### Minimum direct gaps in crystals with the half-Heusler structure, calculated values

G0W0@PBE calculations in VASP supply the minimum direct gaps for the 7 crystals with the half-Heusler structure of this table. Structural relaxation preceded these calculations and used r2SCAN. The column of mean atomic mass is taken from the formula of each crystal.

```
crystal  mean atomic mass (u)  minimum direct gap (eV)
RbAgSe                   90.8                     0.88
YNiBi                   118.9                     0.81
ZrSeO                    62.1                     1.63
ZrTeO                    78.3                     0.98
NbFeSb                   90.2                     0.80
ZrSO                     46.4                     2.08
TiCoSb                   76.2                     2.00
```

Of the crystals listed, ZrSO has the largest minimum direct gap, at 2.08 eV, and NbFeSb the smallest, at 0.80 eV. In most cases, a crystal with a larger minimum direct gap has a lower mean atomic mass. Compared with NbFeSb, RbAgSe has the larger minimum direct gap (0.88 eV against 0.80 eV) and still the higher mean atomic mass (90.8 u against 90.2 u). With one element replaced by the next in its group, the minimum direct gap drops each time: ZrSO 2.08 eV, ZrSeO 1.63 eV, ZrTeO 0.98 eV.